Below are 17 films that contain molybdenum with their surface energy, mean nearest-neighbour distance and density of states near the Fermi level. Every value comes from a PBEsol calculation in VASP.

| crystal | crystal structure | film | surface energy (J/m²) | mean nearest-neighbour distance (Å) | DOS within 0.2 eV of the Fermi level (states/eV per atom) |
|---|---|---|---|---|---|
| WMoN2(100) | Imm2 | 7.1 Å | 2.231 | 2.108 | 0.65 |
| ZrMoN2(11-20) | P-6m2 | 7.3 Å | 2.334 | 2.100 | 0.61 |
| Ta2WMoSi8(010) | Cmm2 | 4.0 Å | 2.445 | 2.491 | 0.99 |
| Ni3Mo(100) | Pmmn | 8.4 Å | 2.586 | 2.455 | 0.90 |
| Ir3Mo(111) | Cu3Au type | 8.9 Å | 2.619 | 2.614 | 0.71 |
| TaCo2Mo(110) | Pmmm | 6.5 Å | 2.811 | 2.525 | 1.29 |
| FeMoSi2(100) | P2_1 | 14.0 Å | 2.978 | 2.340 | 0.83 |
| Nb3Mo4(110) | C2/m | 13.1 Å | 3.083 | 2.645 | 0.75 |
| TaWMo(010) | Fmm2 | 11.3 Å | 3.123 | 2.707 | 0.74 |
| HfMoSi(100) | Pnma | 13.8 Å | 3.172 | 2.553 | 0.55 |
| Pt2Mo(010) | Immm | 5.9 Å | 3.178 | 2.711 | 1.36 |
| W5Mo(010) | Cmmm | 4.5 Å | 3.360 | 2.592 | 1.03 |
| W2Mo3(100) | C2/m | 6.4 Å | 3.501 | 2.603 | 1.04 |
| WMo3(0001) | R-3m | 5.4 Å | 3.542 | 2.521 | 1.19 |
| W3Mo2(110) | C2/m | 8.4 Å | 3.569 | 2.586 | 0.74 |
| Ta2MoCN2(010) | Amm2 | 18.2 Å | 3.621 | 2.035 | 0.38 |
| WMoB2(100) | I-4m2 | 7.8 Å | 4.033 | 2.049 | 0.65 |

The surface energy ranges from 2.231 J/m² for WMoN2(100) to 4.033 J/m² for WMoB2(100). Sorting by mean nearest-neighbour distance leaves the surface energy without a recognisable pattern. Ir3Mo(111) and W2Mo3(100) have nearly the same mean nearest-neighbour distance, 2.614 Å and 2.603 Å, but clearly different surface energies: 2.619 J/m² and 3.501 J/m².